Computed density and volume per atom of crystals that contain phosphorus

The table below lists 10 crystals that contain phosphorus together with their density and volume per atom, all of which were calculated with PBEsol in VASP 6.6.1. It should be kept in mind that such calculations say nothing about whether every one of these crystals can be made. Some of them are known only on paper.

| crystal | density (g/cm³) | volume per atom (Å³) |
|---|---|---|
| TaNb3Bi2P2 (Pmm2) | 10.3 | 18.986 |
| Hf2Ni8As3P (Amm2) | 10.2 | 12.601 |
| BiP (R3m) | 8.0 | 24.822 |
| Cd3BiP (Cmme) | 7.4 | 25.808 |
| Al2Ga2Sb3P (P3m1) | 4.6 | 26.567 |
| Al2Ga2SbAsP2 (Cm) | 4.1 | 22.879 |
| Al2GaInP4 (Amm2) | 3.5 | 21.525 |
| ScBP2 (Amm2) | 3.2 | 15.457 |
| Al5PC3 (P6_3mc) | 2.8 | 13.161 |
| V3Al3P8 (R3) | 2.7 | 21.070 |

For this set of crystals, the volume per atom and the density vary largely independently of one another. Density follows directly from two quantities: the mean atomic mass and the volume per atom. Dividing the first, in u, by the second, in Å³, and multiplying by 1.6605 yields the density in g/cm³. Al2Ga2Sb3P stands out with a volume per atom of 26.567 Å³, the largest in the table, while the volume per atom of Hf2Ni8As3P, at 12.601 Å³, is the smallest. Among the crystals in the table, 3 contain gallium. Their mean volume per atom is 23.657 Å³, whereas the mean for the others is 18.844 Å³.